# Refractive index, entropy at 298 K, heat capacity at 300 K and linear thermal expansion coefficient at 300 K of crystals that contain lithium

The refractive index, entropy at 298 K, heat capacity at 300 K and linear thermal expansion coefficient at 300 K of 11 crystals that contain lithium in this table come from PBEsol calculations in VASP.

\begin{tabular}{lrrrr}
\hline
crystal & long-wavelength refractive index & entropy at 298 K (J/(K·mol of atoms)) & isobaric heat capacity at 300 K (J/(K·mol of atoms)) & linear thermal expansion at 300 K (×10⁻⁶/K) \\
\hline
LiI (rock salt) & 2.09 & 41.49 & 25.90 & 45.8 \\
K2Li2TeS (Imma) & 2.05 & 34.71 & 24.02 & 32.4 \\
LiF (rock salt) & 1.45 & 17.49 & 21.07 & 30.9 \\
NaLi7Se4 (P-43m) & 2.09 & 27.03 & 22.79 & 24.4 \\
Li2S (antifluorite) & 1.99 & 19.65 & 21.27 & 21.9 \\
NaLi2Y3S6 (C2/m) & 2.42 & 29.51 & 23.84 & 21.8 \\
LiYTe2 (R-3m) & 3.02 & 40.50 & 24.83 & 21.6 \\
Li2O (antifluorite) & 1.72 & 12.14 & 17.80 & 19.3 \\
NaLi2Rh3O6 (C2/m) & 2.67 & 17.76 & 19.94 & 16.0 \\
Li2SiO3 (Cmc2\_1) & 1.65 & 13.30 & 16.73 & 12.2 \\
Li2AlGaTe4 (I-4) & 2.63 & 37.07 & 23.10 & 9.0 \\
\hline
\end{tabular}

- The entropy at 298 K and the refractive index tend to rise together: a higher entropy at 298 K mostly comes with a higher refractive index.
- Compare K2Li2TeS and NaLi2Rh3O6: the entropy at 298 K is higher for K2Li2TeS (34.71 J/(K·mol of atoms), against 17.76 J/(K·mol of atoms)), but the refractive index is lower (2.05, against 2.67).
- Split by whether they contain tellurium, the crystals give mean refractive index values of 2.57 (3 crystals) and 2.01 (the rest).